# Data set on crystals that contain magnesium, with density of states near the Fermi level, formation energy and mean nearest-neighbour distance

This entry records density of states near the Fermi level, formation energy and mean nearest-neighbour distance of 16 crystals that contain magnesium. The values were calculated with PBEsol, using VASP.

```
crystal	DOS within 0.2 eV of the Fermi level (states/eV per atom)	formation energy (eV/atom)	mean nearest-neighbour distance (Å)
Mg4CuSe5 (I4/mmm)	0.32	-0.976	2.6369
MgGaHC (P4/mmm)	0.12	0.390	2.1883
Mg4CuO5 (I4/mmm)	0.31	-2.352	2.0909
Mg4MnN4 (P-43m)	0.24	-0.164	2.0513
MgIn2GeO6 (P4/mmm)	0.27	-1.357	1.9824
Mg3Pb (P6_3/mmc)	0.44	-0.073	3.1560
Mg2Zr (cubic Laves)	1.71	0.175	2.9993
Mg3Pd3As4 (P-43m)	0.54	-0.299	2.5451
Y2MgNiAu (Cmmm)	0.74	-0.572	2.7989
La6MgIn (P4/mmm)	1.30	-0.173	3.5137
Mg3Ag (P6_3/mmc)	0.32	-0.125	2.9643
Y2MgNiCu (Cmmm)	0.71	-0.312	2.7288
Li3MgTl4 (P-4m2)	0.44	-0.127	3.0524
BaMgGa (P4/nmm)	0.77	-0.330	3.0714
MgHgS2 (P4/mmm)	0.22	-0.727	2.6773
Mg3Zn (Cu3Au type)	0.41	-0.007	3.0332
```

In density of states near the Fermi level, the table spanned 0.12 states/eV per atom (MgGaHC) to 1.71 states/eV per atom (Mg2Zr). Where the density of states near the Fermi level was higher, the mean nearest-neighbour distance was mostly larger too. Mg3Pd3As4 and Mg3Ag did not fit the tendency. Mg3Pd3As4 had the higher density of states near the Fermi level, 0.54 states/eV per atom against 0.32 states/eV per atom, and still the smaller mean nearest-neighbour distance, 2.5451 Å against 2.9643 Å. Another exception was found for Mg2Zr and Mg3Pb. The density of states near the Fermi level of Mg2Zr was higher (1.71 states/eV per atom against 0.44 states/eV per atom for Mg3Pb), but its mean nearest-neighbour distance of 2.9993 Å was smaller than the 3.1560 Å of Mg3Pb.